# Calculated band gap and minimum optical phonon frequency for crystals that contain zinc

The 9 crystals that contain zinc in the table come with their band gap and minimum optical phonon frequency. These are PBE+D3(BJ) results from VASP.

```
crystal          band gap (eV)  min. optical phonon at Γ (cm⁻¹)
ZnSiN2 (P-6m2)            0.00                          -223.97
ZnCdAsCl (R3m)            0.00                           -56.41
CaZnAsI (P3m1)            0.00                           -28.29
ZnCdTe2 (P3m1)            0.75                            27.24
Zn2AsBr (P3m1)            0.00                            30.20
ZnHgS2 (P3m1)             0.45                            35.96
ZnPbNCl (P3m1)            1.39                            39.02
MgZnO2 (Pmma)             1.55                            71.96
MgZnH4O4 (P2/m)           3.11                           147.59
```

- The 3 crystals that contain arsenic have a mean band gap of 0.00 eV. The others average 1.21 eV.
- Crystals with a larger band gap mostly have a higher minimum optical phonon frequency as well.
- An example against the trend: ZnCdTe2 has a band gap of 0.75 eV, Zn2AsBr one of 0.00 eV. The minimum optical phonon frequency of ZnCdTe2 is 27.24 cm⁻¹, which is lower than 30.20 cm⁻¹ for Zn2AsBr.

Negative values in the phonon table stand for imaginary frequencies. An imaginary frequency means the structure is not stable in this form.